### On the estimated Vickers hardness, elastic constant C11 and band gap of crystals that contain silicon

For 11 crystals that contain silicon, the estimated Vickers hardness, elastic constant C11 and band gap were calculated in VASP 6.6.1 with PBEsol, and the table collects the results.

| crystal | estimated Vickers hardness (GPa) | C11 (GPa) | band gap (eV) |
|---|---|---|---|
| SiSn2N4 (spinel) | 22.00 | 373.87 | 1.51 |
| SiC5 (P-3m1) | 45.29 | 718.55 | 0.49 |
| Si2Ge (I-4m2) | 8.90 | 171.99 | 0.42 |
| Si11Ge (P3m1) | 9.01 | 181.64 | 0.25 |
| Si4GeSn (I-4m2) | 7.59 | 152.49 | 0.18 |
| Si2Sn (I-4m2) | 6.52 | 134.34 | 0.17 |
| Si3Ge5Sn2 (I-4m2) | 6.53 | 132.57 | 0.00 |
| Si2C (I-4m2) | 10.86 | 212.07 | 0.00 |
| Si7C (P-43m) | 10.57 | 180.73 | 0.00 |
| BSi2As (I-42d) | 12.57 | 197.46 | 0.00 |
| SiGeSn6 (P-4m2) | 3.88 | 85.41 | 0.00 |

A higher estimated Vickers hardness tended to go with a higher elastic constant C11. Si3Ge5Sn2 and Si2Sn went against this. Si3Ge5Sn2 had the higher estimated Vickers hardness, 6.53 GPa against 6.52 GPa, but its elastic constant C11, 132.57 GPa, was lower than the 134.34 GPa of Si2Sn. SiC5 had the highest estimated Vickers hardness, 45.29 GPa, and SiGeSn6 the lowest, 3.88 GPa. Taken as a group, the 3 crystals that contain carbon averaged 22.24 GPa in estimated Vickers hardness, the remaining ones 9.62 GPa.